# Table of maximum gap near the Fermi level and maximum atomic spin moment for point defects in crystals that contain magnesium

Here you will find 11 point defects in crystals that contain magnesium, each with its maximum gap near the Fermi level and maximum atomic spin moment as calculated in VASP 6.6.1 at the rSCAN level. The crystal structures were relaxed with r2SCAN before these calculations.

| crystal | crystal structure | defect | max. gap near the Fermi level (eV) | max. spin moment of an atom (μB) |
|---|---|---|---|---|
| MgGeO3 | R-3 | Mn-doped, cell of 40 atoms | 2.30 | 4.505 |
| MgCr2O4 | I4_1/amd | H interstitial, cell of 29 atoms | 0.94 | 3.477 |
| MgMoO4 | P2/c | 12.5% P | 0.95 | 0.759 |
| MgScGaO4 | Imma | Ga vacancy, cell of 27 atoms | 3.02 | 0.431 |
| MgSe2 | Pa-3 | I-doped, cell of 24 atoms | 0.80 | 0.400 |
| MgZnCd2S4 | P3m1 | Zn vacancy, cell of 31 atoms | 1.71 | 0.362 |
| Mg2SiO4 | P-3m1 | Bi-doped, cell of 42 atoms | 3.10 | 0.269 |
| Mg5ZnO6 | C2/m | Mg vacancy (site 3 of 3), cell of 23 atoms | 4.51 | 0.253 |
| MgSiN2 | I-42d | Si-on-N antisite, cell of 32 atoms | 0.71 | 0.241 |
| MgTe | wurtzite | Mg vacancy, cell of 35 atoms | 2.70 | 0.222 |
| MgO2 | Pa-3 | B-doped, cell of 48 atoms | 2.29 | 0.137 |

The largest maximum atomic spin moment belongs to Mn-doped MgGeO3, and the smallest to B-doped MgO2. The maximum atomic spin moment does not follow the maximum gap near the Fermi level in any clear way here. With a maximum gap near the Fermi level of 0.94 eV, the H interstitial in MgCr2O4 is very close to MgMoO4 with 12.5% P at 0.95 eV. In maximum atomic spin moment, however, the two are well apart, at 3.477 μB and 0.759 μB.